# Results for phosphorus-doped crystals that contain sulfur: maximum atomic spin moment, change in volume per atom, gap between filled and empty levels and distance to the site's neighbours

The table lists the maximum atomic spin moment, change in volume per atom, gap between filled and empty levels and distance to the site's neighbours of 8 phosphorus-doped crystals that contain sulfur. All values were calculated with r2SCAN+D3(BJ) in VASP 6.6.1.

```
crystal    crystal structure                     defect  max. spin moment of an atom (μB)  change in volume (%)  gap between filled and empty levels (eV)  mean distance to neighbours (Å)
HfSnS4                  P3m1  P-doped, cell of 24 atoms                              0.26                  -0.7                                      0.00                             2.57
Ga3InS4                 P3m1  P-doped, cell of 32 atoms                              0.19                  -0.4                                      0.00                             2.31
GaS                 P6_3/mmc  P-doped, cell of 32 atoms                              0.20                  -0.2                                      0.00                             2.29
In2SeS                P6_3mc  P-doped, cell of 32 atoms                              0.20                  -0.1                                      0.00                             2.51
Sn2Se3S                 P2/m  P-doped, cell of 24 atoms                              0.29                  -0.6                                      0.05                             2.59
PtSnSe2S2               P3m1  P-doped, cell of 36 atoms                              0.21                  -1.0                                      0.18                             2.32
SnSeS                 P2_1/m  P-doped, cell of 24 atoms                              0.28                  -1.7                                      0.25                             2.59
Sn4SeS7                 P3m1  P-doped, cell of 36 atoms                              0.30                  -0.4                                      0.61                             2.57
```

Split the table in two. The 5 crystals that contain selenium average 0.22 eV in gap between filled and empty levels. The others average 0.00 eV. Where the gap between filled and empty levels is larger, the maximum atomic spin moment is mostly larger too. P-doped PtSnSe2S2 is an exception. Its gap between filled and empty levels is larger than that of P-doped HfSnS4, 0.18 eV against 0.00 eV. Yet its maximum atomic spin moment is smaller, 0.21 μB against 0.26 μB.